# Table of band gaps for crystals that contain phosphorus

Band gaps of 17 crystals that contain phosphorus, from WC calculations in FLEUR. Structures were relaxed beforehand with LDA. The mean atomic mass is not a calculated result. It follows from the formula.

```
crystal            mean atomic mass (u)  band gap (eV)
TaReWAsP2 (Cm)                   114.64          0.000
In3SbAsP (Imm2)                   95.35          0.000
TaWMoP3 (P3m1)                    92.28          0.000
TaNbWP3 (P3m1)                    91.77          0.000
TaNbP2 (P3m1)                     83.95          0.000
In3AsP2 (P3m1)                    80.22          0.231
In4AsP3 (Pmm2)                    78.39          0.374
InP (zinc blende)                 72.90          0.656
MoP (WC type)                     63.46          0.000
InPS4 (I-4)                       45.67          2.242
GaAlP2 (P-4m2)                    39.66          1.429
Al3AsP2 (P3m1)                    36.30          1.202
Al4AsP3 (Pmm2)                    34.47          1.192
AlP (zinc blende)                 28.98          1.420
AlBP2 (P-4m2)                     24.93          0.475
AlB3P4 (P-43m)                    22.91          0.803
BP (zinc blende)                  20.89          1.120
```

Mean atomic mass tends to fall as band gap rises in this table. An exception is InPS4: its band gap is larger than that of AlB3P4 (2.242 eV against 0.803 eV), yet its mean atomic mass is higher (45.67 u against 22.91 u). A further exception: although the band gap of GaAlP2 (1.429 eV) is larger than that of AlBP2 (0.475 eV), the mean atomic mass of GaAlP2 (39.66 u) is higher than that of AlBP2 (24.93 u).

Calculated with WC, band gaps usually come out smaller than in measurements.